This table covers 13 phosphorus-doped crystals. Its columns give the substitution energy and gap between filled and empty levels. The numbers come from r2SCAN calculations run in the unnamed plane-wave code.

```
crystal,crystal structure,defect,substitution energy (eV),gap between filled and empty levels (eV)
ZnCdAs4,F222,"P-doped, cell of 24 atoms",0.00,0.76
ZnO,wurtzite,"P-doped, cell of 48 atoms",2.68,0.00
SiGeO4,C222_1,"P-doped, cell of 24 atoms",5.34,1.97
Sr3SnO,Pm-3m,"P-doped, cell of 35 atoms",0.38,0.00
SiGe,zinc blende,"P-doped, cell of 32 atoms",0.53,0.00
Si7Ge,Pm,"P-doped, cell of 32 atoms",0.40,0.00
AlGaBi2,Cm,"P-doped, cell of 24 atoms",-0.78,0.03
ZrZnN2,P3m1,"P-doped, cell of 36 atoms",1.28,2.13
CuInS2,P-4m2,"P-doped, cell of 32 atoms",1.29,0.00
PbO2,Pa-3,"P-doped, cell of 24 atoms",1.94,0.00
ZnGa2S4,P-42m,"P-doped, cell of 28 atoms",2.02,1.12
Ag2HgGeTe3S,Cm,"P-doped, cell of 32 atoms",1.14,0.00
Zn3N2,Ia-3,"P-doped, cell of 40 atoms",0.03,0.15
```

The substitution energy is highest for P-doped SiGeO4. Its value is 5.34 eV. The substitution energy is lowest for P-doped AlGaBi2. Its value is -0.78 eV. The gap between filled and empty levels and the substitution energy do not follow each other in any clear way. Knowing one does not tell you the other in this table. The table contains 4 crystals that contain oxygen. For these, the mean substitution energy comes to 2.58 eV. For all others it comes to 0.66 eV. We treat only neutral defects. The defect energies are given for exchange of atoms with the pure elements.